Calculations with r2SCAN+SOC in VASP gave the maximum atomic spin moment and maximum atomic orbital moment of 11 crystals of the Cu3Au type, which are collected in the table. The structures used were those relaxed previously with r2SCAN, a separate method. Unlike the other columns, the mean atomic mass was not calculated but derived from the formula.

```
crystal,max. spin moment of an atom (μB),mean atomic mass (u),max. orbital moment of an atom (μB)
FeNi3,3.170,58.0,0.05
Mn3Ge,3.190,59.4,0.00
Fe3As,2.875,60.6,0.05
Mn3Sn,3.746,70.9,0.01
CrRh3,2.876,90.2,0.04
Fe3Pt,3.053,90.7,0.09
Ni3Pt,0.836,92.8,0.10
Co3Pt,2.061,93.0,0.08
FePd3,3.505,93.8,0.06
CoAg3,1.993,95.6,0.07
NiPt3,0.971,161.0,0.08
```

The data indicate that a smaller maximum atomic spin moment is usually found alongside a larger maximum atomic orbital moment. An exception is found in Fe3Pt and CoAg3: the maximum atomic orbital moment of Fe3Pt is larger (0.09 μB against 0.07 μB), but its maximum atomic spin moment of 3.053 μB is larger than the 1.993 μB of CoAg3. The largest maximum atomic spin moment in the table is that of Mn3Sn, at 3.746 μB, and the smallest is that of Ni3Pt, at 0.836 μB.